Elastic constant C44, minimum optical phonon frequency and maximum zone-centre phonon frequency without LO shift of crystals that contain cadmium

Below are 9 crystals that contain cadmium with their elastic constant C44, minimum optical phonon frequency and maximum zone-centre phonon frequency without LO shift. We computed them with MACE-MPA-0, using MACE 0.3.16.

```
crystal            C44 (GPa)  min. optical phonon at Γ (cm⁻¹)  max. phonon at Γ, no LO shift (cm⁻¹)
Ga3InCd2O8 (R-3m)      41.87                              101                                636.13
Zn4CdAu2Ir (R-3m)       8.74                               32                                163.45
MgCd2CuO4 (P3m1)       13.35                               35                                532.02
CdFeCo2 (P4/mmm)       96.48                              120                                217.58
Cd2Hg2SeS3 (R3m)       11.88                               21                                263.94
RbScCdN2 (P-4m2)        2.43                               40                                473.14
Mg6CdO7 (R-3m)         81.94                               73                                593.07
LiCdH2 (P4/mmm)        10.75                             -330                               1065.06
Cd2SeS (R-3m)          29.75                               37                                202.13
```

CdFeCo2 has the highest elastic constant C44, at 96.48 GPa. RbScCdN2 has the lowest elastic constant C44, at 2.43 GPa. The minimum optical phonon frequency and the elastic constant C44 mostly go together: a higher minimum optical phonon frequency usually means a higher elastic constant C44. RbScCdN2 and Cd2Hg2SeS3 break the trend. With 40 cm⁻¹, the minimum optical phonon frequency of RbScCdN2 is higher than the 21 cm⁻¹ of Cd2Hg2SeS3. The elastic constant C44 of RbScCdN2 is lower, though: 2.43 GPa against 11.88 GPa. Negative values in this table mark imaginary phonon frequencies. Where one appears, the structure is not stable in this form.